On the mean nearest-neighbour distance and minimum optical phonon frequency of crystals of space group R3m

The following table lists 13 crystals of space group R3m together with their mean nearest-neighbour distance and minimum optical phonon frequency, values that were obtained from PBE+D3(BJ) calculations carried out in the unnamed plane-wave code. The mean atomic mass requires no calculation, since it is fixed by the chemical formula alone.

| crystal | mean nearest-neighbour distance (Å) | mean atomic mass (u) | min. optical phonon at Γ (cm⁻¹) |
|---|---|---|---|
| NbSbC2 | 2.09 | 59.67 | 74 |
| Zn2SbBr | 2.60 | 83.11 | 26 |
| TaSbC2 | 2.09 | 81.68 | 70 |
| BiSbTe3 | 3.06 | 142.71 | 47 |
| Zn2BiBr | 2.68 | 104.91 | 11 |
| BiSbTe2Se | 2.99 | 132.98 | 45 |
| MoSe2 | 2.53 | 84.63 | 169 |
| SiPbSb2 | 2.68 | 119.70 | 23 |
| YAgI2F2 | 2.50 | 81.43 | 14 |
| ScBiTe2Se | 2.89 | 117.62 | 42 |
| Zn2AsBr | 2.44 | 71.40 | 39 |
| WTeSe | 2.60 | 130.14 | 140 |
| Zn2PBr | 2.36 | 60.41 | 48 |

Each step down the group in the series Zn2PBr 2.36 Å, Zn2AsBr 2.44 Å, Zn2SbBr 2.60 Å, Zn2BiBr 2.68 Å brings an increase in the mean nearest-neighbour distance. On the whole, crystals with a larger mean nearest-neighbour distance also tend to have a higher mean atomic mass, although the tendency is not without exceptions. An exception can be seen in Zn2BiBr compared with WTeSe, since Zn2BiBr has a larger mean nearest-neighbour distance (2.68 Å as opposed to 2.60 Å) but a lower mean atomic mass (104.91 u as opposed to 130.14 u).